Calculations with MACE-MPA-0 in MACE gave the maximum zone-centre phonon frequency without LO shift and mean nearest-neighbour distance of the 14 crystals that contain carbon shown below.

```json
[
  {"crystal": "SiCO4 (P4/nbm)", "max. phonon at Γ, no LO shift (cm⁻¹)": 1052, "mean nearest-neighbour distance (Å)": 1.527},
  {"crystal": "CaHfB4C4 (P4/m)", "max. phonon at Γ, no LO shift (cm⁻¹)": 1347, "mean nearest-neighbour distance (Å)": 1.731},
  {"crystal": "Fe3C2 (Pnma)", "max. phonon at Γ, no LO shift (cm⁻¹)": 490, "mean nearest-neighbour distance (Å)": 1.915},
  {"crystal": "GeC (P6_3mc)", "max. phonon at Γ, no LO shift (cm⁻¹)": 688, "mean nearest-neighbour distance (Å)": 2.002},
  {"crystal": "Si5Ge2PbC4 (R3)", "max. phonon at Γ, no LO shift (cm⁻¹)": 572, "mean nearest-neighbour distance (Å)": 2.034},
  {"crystal": "Ti4Al3C6 (P6_3/mmc)", "max. phonon at Γ, no LO shift (cm⁻¹)": 900, "mean nearest-neighbour distance (Å)": 2.071},
  {"crystal": "Ti3Al3C4 (P3m1)", "max. phonon at Γ, no LO shift (cm⁻¹)": 576, "mean nearest-neighbour distance (Å)": 2.072},
  {"crystal": "TaWCN (R3m)", "max. phonon at Γ, no LO shift (cm⁻¹)": 496, "mean nearest-neighbour distance (Å)": 2.145},
  {"crystal": "Si5Ge5C2 (Pm)", "max. phonon at Γ, no LO shift (cm⁻¹)": 646, "mean nearest-neighbour distance (Å)": 2.190},
  {"crystal": "ZrTa3C4 (P2_1/m)", "max. phonon at Γ, no LO shift (cm⁻¹)": 651, "mean nearest-neighbour distance (Å)": 2.233},
  {"crystal": "Si4Sn3C (Pm)", "max. phonon at Γ, no LO shift (cm⁻¹)": 558, "mean nearest-neighbour distance (Å)": 2.252},
  {"crystal": "Hf4CN (Cmmm)", "max. phonon at Γ, no LO shift (cm⁻¹)": 483, "mean nearest-neighbour distance (Å)": 2.252},
  {"crystal": "Hf2AlC (Imm2)", "max. phonon at Γ, no LO shift (cm⁻¹)": 358, "mean nearest-neighbour distance (Å)": 2.283},
  {"crystal": "Ge5Pb2C (P3m1)", "max. phonon at Γ, no LO shift (cm⁻¹)": 383, "mean nearest-neighbour distance (Å)": 2.434}
]
```

- Where the mean nearest-neighbour distance is larger, the maximum zone-centre phonon frequency without LO shift is mostly lower.
- An exception is ZrTa3C4. With a larger mean nearest-neighbour distance than Fe3C2 (2.233 Å and 1.915 Å), it has the higher maximum zone-centre phonon frequency without LO shift (651 cm⁻¹ and 490 cm⁻¹).
- The highest maximum zone-centre phonon frequency without LO shift in the table belongs to CaHfB4C4 (1347 cm⁻¹), the lowest to Hf2AlC (358 cm⁻¹).